**Mean nearest-neighbour distance, band gap and density of crystals of four elements**

This section reports the mean nearest-neighbour distance, band gap and density of 10 crystals of four elements. The values were computed at the PBEsol level using VASP 6.6.1. The mean atomic mass is not a calculated result. It follows directly from the chemical formula.

| crystal | mean nearest-neighbour distance (Å) | band gap (eV) | mean atomic mass (u) | density (g/cm³) |
|---|---|---|---|---|
| CdPb3Se2S2 (I4/mmm) | 2.866 | 0.000 | 119.51 | 7.743 |
| ScGaIn2Te6 (P-6m2) | 2.822 | 0.000 | 110.99 | 5.715 |
| Ga2InBiAs2 (P3m1) | 2.519 | 0.000 | 102.18 | 6.187 |
| TiCuRuW (P4mm) | 2.584 | 0.000 | 99.08 | 11.777 |
| RbHfCu3Se4 (P-43m) | 2.551 | 0.921 | 85.61 | 5.356 |
| La2HfPbO6 (P4/mmm) | 2.245 | 0.000 | 75.95 | 8.362 |
| LuHf2TaO8 (I-4) | 1.998 | 3.733 | 70.07 | 10.417 |
| Al6As3P2N (P3m1) | 2.280 | 0.168 | 38.55 | 3.226 |
| MgHfAl4N6 (Cm) | 1.911 | 3.570 | 32.90 | 4.781 |
| YSc3Al3N7 (R3m) | 2.159 | 0.177 | 28.77 | 4.598 |

The 4 crystals that contain hafnium have a mean band gap of 2.056 eV. For the others, the mean is 0.058 eV. Crystals with a larger band gap tend to have a smaller mean nearest-neighbour distance. RbHfCu3Se4 and La2HfPbO6 run against this tendency. RbHfCu3Se4 has the larger band gap (0.921 eV against 0.000 eV), yet its mean nearest-neighbour distance is larger (2.551 Å against 2.245 Å). With PBEsol, calculated band gaps are usually smaller than the measured values.